## Crystals of space group R-3, lattice parameter a, maximum zone-centre phonon frequency without LO shift and minimum optical phonon frequency

The table holds 7 crystals of space group R-3 with their lattice parameter a, maximum zone-centre phonon frequency without LO shift and minimum optical phonon frequency, all calculated with PBE using the unnamed plane-wave code.

| crystal | a (Å) | max. phonon at Γ, no LO shift (cm⁻¹) | min. optical phonon at Γ (cm⁻¹) |
|---|---|---|---|
| CaSnB2O6 | 4.912 | 1198.91 | 163.49 |
| CrFeO3 | 5.028 | 598.81 | 147.13 |
| Li2TaPO6 | 4.933 | 901.26 | 110.19 |
| Li2TaAsO6 | 5.055 | 833.74 | 66.72 |
| In2S3 | 6.625 | 306.37 | 57.50 |
| Li2TaSbO6 | 5.213 | 815.12 | −89.83 |
| HfPdO3 | 5.490 | 589.19 | −117.46 |

Where the minimum optical phonon frequency is higher, the lattice parameter a is usually smaller. The rule is not strict. I note CrFeO3 as an exception. Against Li2TaPO6, it has the higher minimum optical phonon frequency (147.13 cm⁻¹ against 110.19 cm⁻¹), while its lattice parameter a is larger (5.028 Å against 4.933 Å).

I have written imaginary phonon frequencies as negative values in the table. A structure with any of them is not stable in this form.